## Computed values of lattice parameter a, Poisson's ratio and formation energy for crystals of space group P-4m2 that contain mercury

Listed in the table are the lattice parameter a, Poisson's ratio and formation energy of 6 crystals of space group P-4m2 that contain mercury, computed with MACE-MPA-0 using the MACE code.

\begin{tabular}{lrrr}
\hline
crystal & a (Å) & Poisson's ratio & formation energy (eV/atom) \\
\hline
CuHgTeS & 4.118 & 0.4187 & -0.121 \\
ZnHgTeS & 4.267 & 0.3664 & -0.353 \\
CdHgTeS & 4.452 & 0.3455 & -0.331 \\
MgZn2HgTe4 & 4.508 & 0.3192 & -0.504 \\
EuLu3Cd2Hg2 & 5.254 & 0.2916 & -0.382 \\
Eu3LuCd2Hg2 & 5.451 & 0.2731 & -0.418 \\
\hline
\end{tabular}

The formation energy is highest for CuHgTeS (-0.121 eV/atom) and lowest for MgZn2HgTe4 (-0.504 eV/atom). A higher formation energy and a higher Poisson's ratio tend to go together in these crystals, even if not every crystal fits the pattern.

Look at CdHgTeS and ZnHgTeS to see that the rule is not strict: CdHgTeS has a higher formation energy (-0.331 eV/atom against -0.353 eV/atom), but a lower Poisson's ratio (0.3455 against 0.3664). It helps to split the table in two. Of the crystals, 3 contain sulfur, and their mean formation energy is -0.268 eV/atom, whereas the other crystals have a mean of -0.435 eV/atom.